**Results for crystals of space group R-3m that contain sulfur: mean nearest-neighbour distance and minimum direct gap**

For 11 crystals of space group R-3m that contain sulfur, the mean nearest-neighbour distance and minimum direct gap were calculated with LAK using VASP, and the results are gathered in the following table. The mean atomic mass requires no calculation, since it is fixed by the chemical formula alone.

```
crystal    mean atomic mass (u)  mean nearest-neighbour distance (Å)  minimum direct gap (eV)
LiInS2                       46                                 2.67                     2.65
ZnPbS2                       84                                 2.73                     1.76
MgCdS2                       50                                 2.67                     2.41
CsPt2S3                     103                                 2.58                     1.54
Cs2Al2SO3                    50                                 2.24                     4.41
Ca2TeS                       60                                 3.00                     2.81
Cs2Ga2SO3                    61                                 2.32                     2.97
NaYS2                        44                                 2.80                     3.76
RbLaS2                       72                                 3.06                     3.34
Sr2TeS                       84                                 3.16                     2.80
SrMgS2                       44                                 2.77                     4.21
```

Of all the crystals listed, Sr2TeS shows the largest mean nearest-neighbour distance (3.16 Å), while the smallest mean nearest-neighbour distance belongs to Cs2Al2SO3 (2.24 Å). The mean atomic mass offers little guidance as to the mean nearest-neighbour distance here, since the two show no clear connection across the table. Ca2TeS and Cs2Ga2SO3 have nearly the same mean atomic mass, 60 u and 61 u, yet their values of mean nearest-neighbour distance differ clearly, at 3.00 Å and 2.32 Å.